## Worked example: mean nearest-neighbour distance and band gap of crystals that contain oxygen

For this exercise we take 9 crystals that contain oxygen and tabulate their mean nearest-neighbour distance and band gap. Every value was calculated with PBEsol, using the unnamed plane-wave code.

```
crystal,structure,mean nearest-neighbour distance (Å),band gap (eV)
La3LuZr4O14,R-3m,2.135,3.43
Ba2Al3FeO8,P3,1.910,1.73
SrZrO3,P4mm,2.158,3.35
Sr3Ru2O7,I4/mmm,2.104,0.00
K4HfCO6,Imm2,1.941,3.36
Y2TiCoO6,Fm-3m,2.031,0.00
HfPbO4,I4_1md,2.095,0.73
Ca2TiSnO6,P4/mmm,2.092,1.83
NbWO4,P-42_1m,1.992,0.00
```

Knowing the band gap of a crystal in this table tells us little about its mean nearest-neighbour distance.

Band gaps obtained with PBEsol tend to be smaller than the measured gaps.